The minimum optical phonon frequency and formation energy shown for these 10 crystals of space group P2/m are calculated values, obtained with SevenNet-0+D3(BJ) in SevenNet 0.13.0.

\begin{tabular}{lrr}
\hline
crystal & min. optical phonon at Γ (cm⁻¹) & formation energy (eV/atom) \\
\hline
BiSbTe3 & 31.25 & -0.198 \\
TaSbBr8 & -25.45 & -0.987 \\
Mg4ZnCdO6 & 113.56 & -2.291 \\
Li6LaYBi4 & 27.89 & -0.750 \\
In4Se3S3 & -71.86 & -0.586 \\
MgZnCl4 & 87.81 & -1.646 \\
Mg2Br3Cl & 43.54 & -1.827 \\
CaZnCl4 & 68.98 & -1.906 \\
ZnCdCl4 & 53.60 & -1.235 \\
NaMgHCl2 & 41.61 & -1.414 \\
\hline
\end{tabular}

At the top stands Mg4ZnCdO6, whose minimum optical phonon frequency of 113.56 cm⁻¹ is the highest in the table. At the other end lies In4Se3S3, at -71.86 cm⁻¹. As a rule, though not without exceptions, the minimum optical phonon frequency is lower where the formation energy is higher.

BiSbTe3 and TaSbBr8 do not fit the pattern. The formation energy of BiSbTe3, -0.198 eV/atom, is higher than that of TaSbBr8, -0.987 eV/atom, but its minimum optical phonon frequency is higher: 31.25 cm⁻¹ versus -25.45 cm⁻¹. Splitting the table helps: the 4 entries that contain zinc average 80.99 cm⁻¹ in minimum optical phonon frequency, the remaining ones 7.83 cm⁻¹.

Where the table lists a frequency below zero, the frequency is in fact imaginary. The structure in this form is therefore not stable. A calculation can describe a crystal without showing that it can be made. Some of the crystals here exist only on paper.